Calculated band gap and formation energy, crystals that contain magnesium

Calculations with PBE in Quantum ESPRESSO 7.5 gave the band gap and formation energy of 11 crystals that contain magnesium, which are listed in the table.

| crystal | structure | band gap (eV) | formation energy (eV/atom) |
|---|---|---|---|
| MgCuSn | half-Heusler | 0.000 | -0.181 |
| Mg5Te2S3 | I-4m2 | 1.936 | -1.171 |
| MgZn4O5 | Cm | 1.092 | -1.653 |
| MgHg5Se3S3 | P3m1 | 0.000 | -0.359 |
| Mg3SiO5 | R3m | 2.487 | -2.618 |
| MgTiAlInN4 | P3m1 | 0.430 | -0.699 |
| MgNb2O6 | P-42_1m | 2.542 | -2.712 |
| MgZn2CdTeS3 | Pmm2 | 0.624 | -0.803 |
| Mg4N | Pm-3m | 0.000 | -0.184 |
| Mg3Cu3Bi4 | P-43m | 0.000 | 0.133 |
| Li2MgGe2Sn | R3m | 0.000 | -0.235 |

- In most pairs of crystals, the one with the higher formation energy had the smaller band gap.
- An example that did not follow was Mg5Te2S3 against MgZn4O5. The formation energy was -1.171 eV/atom for Mg5Te2S3 and -1.653 eV/atom for MgZn4O5, yet the band gap of Mg5Te2S3 (1.936 eV) was larger than that of MgZn4O5 (1.092 eV).
- The formation energy was highest for Mg3Cu3Bi4 and lowest for MgNb2O6, with values of 0.133 eV/atom and -2.712 eV/atom.
- Averaged over the 3 crystals that contain oxygen, the formation energy was -2.328 eV/atom. For the remaining crystals the mean was -0.437 eV/atom.